Below are lattice parameter c, lattice parameter b and density for 6 crystals of space group Pmmm that contain arsenic, as obtained from calculations with LDA in VASP.

\begin{tabular}{lrrr}
\hline
crystal & c (Å) & b (Å) & density (g/cm³) \\
\hline
AlAgPbAs2 & 7.2669 & 4.865 & 6.267 \\
AlAuPbAs2 & 7.2260 & 4.979 & 7.264 \\
LiAlPbAs2 & 7.1235 & 4.612 & 5.345 \\
AlCuPbAs2 & 7.0087 & 4.965 & 6.018 \\
Li5MoAsPN & 5.4082 & 5.250 & 3.733 \\
Sc2ZrAs2Se2 & 5.3207 & 5.307 & 5.432 \\
\hline
\end{tabular}

A larger lattice parameter c mostly goes with a higher density in this table. Compared with AlAuPbAs2, AlAgPbAs2 has a larger lattice parameter c (7.2669 Å against 7.2260 Å) but a lower density (6.267 g/cm³ against 7.264 g/cm³), contrary to the tendency. AlAuPbAs2 has the highest density, at 7.264 g/cm³. Li5MoAsPN has the lowest, at 3.733 g/cm³. Going down the group in AlCuPbAs2 6.018 g/cm³, AlAgPbAs2 6.267 g/cm³, AlAuPbAs2 7.264 g/cm³, the density becomes larger each time.

Some of these crystals exist only on paper, and calculations of this kind cannot show whether all of them can be made.